Listed below are 9 crystals that contain zirconium, each with its Young's modulus and density of states at the Fermi level, all calculated with r2SCAN as implemented in the unnamed code.

```json
[
  {"crystal": "ZrTaSi2", "structure": "R-3m", "Young's modulus (GPa)": 165.7, "DOS at the Fermi level (states/eV per atom)": 0.6},
  {"crystal": "ZrVC2", "structure": "P4/mmm", "Young's modulus (GPa)": 441.3, "DOS at the Fermi level (states/eV per atom)": 0.5},
  {"crystal": "ZrTiN2", "structure": "P4/mmm", "Young's modulus (GPa)": 423.8, "DOS at the Fermi level (states/eV per atom)": 0.4},
  {"crystal": "ZrN", "structure": "rock salt", "Young's modulus (GPa)": 398.8, "DOS at the Fermi level (states/eV per atom)": 0.3},
  {"crystal": "ZrTaC2", "structure": "P4/mmm", "Young's modulus (GPa)": 496.9, "DOS at the Fermi level (states/eV per atom)": 0.3},
  {"crystal": "Zr2CN", "structure": "P4/mmm", "Young's modulus (GPa)": 445.5, "DOS at the Fermi level (states/eV per atom)": 0.2},
  {"crystal": "ZrC", "structure": "NiAs type", "Young's modulus (GPa)": 337.9, "DOS at the Fermi level (states/eV per atom)": 0.2},
  {"crystal": "ZrC", "structure": "rock salt", "Young's modulus (GPa)": 413.3, "DOS at the Fermi level (states/eV per atom)": 0.1},
  {"crystal": "ZrHfC2", "structure": "P4/mmm", "Young's modulus (GPa)": 437.3, "DOS at the Fermi level (states/eV per atom)": 0.1}
]
```

Within this set of crystals, the density of states at the Fermi level does not appear to depend on the Young's modulus in any systematic way. The mean density of states at the Fermi level is 0.2 states/eV per atom among the 6 crystals that contain carbon and 0.4 states/eV per atom among those that do not.